## Calculated band gap, formation energy, volume per atom and density of crystals that contain zinc

For 9 crystals that contain zinc, the band gap, formation energy, volume per atom and density given here were obtained from PBEsol+D3(BJ) calculations carried out with SIESTA.

```
crystal     structure  band gap (eV)  formation energy (eV/atom)  volume per atom (Å³)  density (g/cm³)
MgZnIn4S8       F-43m          1.500                       −0.86                 21.64             4.42
CdZnS2            R3m          1.524                       −0.74                 21.56             4.66
MgZnSe2        P6_3mc          1.833                       −0.84                 24.08             4.27
ZnIn2S4        spinel          1.374                       −0.75                 21.13             4.75
Zn2SeS          F-43m          1.736                       −0.63                 20.77             4.83
MgZn2O3         P-3m1          2.112                       −2.03                  9.38             5.99
Zn6P3Br2Cl       P31m          0.000                       −0.26                 22.06             4.27
Zn2SeS           Ima2          1.749                       −0.63                 20.75             4.84
ZnHgF4           Cmmm          1.666                       −1.94                 13.87             6.82
```

- In general, a higher density goes along with a smaller volume per atom in this set.
- The tendency does not hold for every pair. ZnHgF4 has the higher density (6.82 g/cm³ against 5.99 g/cm³ for MgZn2O3), yet its volume per atom of 13.87 Å³ is larger than that of MgZn2O3, at 9.38 Å³.
- The atoms of ZnHgF4 are heavier on average than those of MgZn2O3, 57.0 u compared with 33.8 u, and this is why ZnHgF4 is the denser crystal although its volume per atom is larger. Density is simply mean atomic mass divided by volume per atom.